## Computed minimum direct gap and density for crystals that contain antimony

Each row holds one of 11 crystals that contain antimony, together with its minimum direct gap and density. The values come from PBE calculations run in VASP.

| crystal | structure | minimum direct gap (eV) | density (g/cm³) |
|---|---|---|---|
| Zr4Co4BiSb3 | P-43m | 1.168 | 8.48 |
| YbMg2BiSb | P3m1 | 0.870 | 6.25 |
| LaAl2SbO6 | R32 | 1.858 | 6.22 |
| B5Sb3As2 | R3m | 0.835 | 5.68 |
| Sb4Te3S3 | C2/m | 0.327 | 5.19 |
| Al3InSb4 | Amm2 | 0.676 | 4.47 |
| Al5In2Sb2As5 | R3m | 0.270 | 4.31 |
| Na2Sb2SeO3 | Imm2 | 1.258 | 4.29 |
| Na5AuSb2 | R-3m | 0.845 | 4.12 |
| TaSbS5 | Pm | 0.423 | 3.01 |
| Zr2SbAs3S12 | Pm | 0.913 | 2.76 |

At the top end of the density range stands Zr4Co4BiSb3 with 8.48 g/cm³. The bottom end is Zr2SbAs3S12 with 2.76 g/cm³. Knowing the density of a crystal here says little about its minimum direct gap. Similar density (4.31 g/cm³ for Al5In2Sb2As5, 4.29 g/cm³ for Na2Sb2SeO3) goes here with a clearly different minimum direct gap (0.270 eV and 1.258 eV). Of the entries, 3 contain sulfur. Their mean density is 3.65 g/cm³, while the remaining crystals average 5.48 g/cm³.